# Maximum atomic spin moment and volume per atom of crystals that contain oxygen

For this part of the report we calculated the maximum atomic spin moment and volume per atom of 19 crystals that contain oxygen using PBE+U in VASP, and the results are collected in the table.

| crystal | structure | max. spin moment of an atom (μB) | volume per atom (Å³) |
|---|---|---|---|
| Li2CoO2F | P-3m1 | 0.00 | 8.2 |
| Li3CoNi4O8 | C2/m | 1.71 | 8.7 |
| ZnNi2O4 | I4_1/a | 1.27 | 10.2 |
| V4Mn3CuO12 | R-3 | 4.11 | 10.4 |
| V2Mn2Co2O9 | P-3c1 | 4.53 | 10.8 |
| ScMnAgO4 | Pmc2_1 | 3.32 | 11.4 |
| La2CrCoO6 | R-3 | 2.89 | 11.7 |
| Ca2TaCoO6 | P2_1/m | 3.03 | 11.9 |
| NbNi3Ag2O8 | R-3m | 1.67 | 12.2 |
| Cr2Co2O7 | Fdd2 | 2.86 | 13.1 |
| Sr3Nb2CrO9 | P-3m1 | 2.77 | 13.1 |
| In2Ni2O5 | Cmcm | 1.81 | 13.2 |
| K6Mn7O14 | R-3 | 3.95 | 13.4 |
| NaTaMnO5 | C2/c | 3.02 | 13.7 |
| VCd2SbO6 | Cmc2_1 | 1.84 | 14.0 |
| BaV3O8 | P2_1/m | 1.01 | 14.2 |
| CaMn6O8 | Fm-3m | 4.27 | 15.1 |
| Sr4VO6 | R-3c | 0.98 | 15.1 |
| Co2OF2 | I4/mmm | 2.69 | 19.1 |

The maximum atomic spin moment and the volume per atom do not seem to be connected in any clear way here. The largest volume per atom we found belongs to Co2OF2, at 19.1 Å³. The smallest belongs to Li2CoO2F, at 8.2 Å³.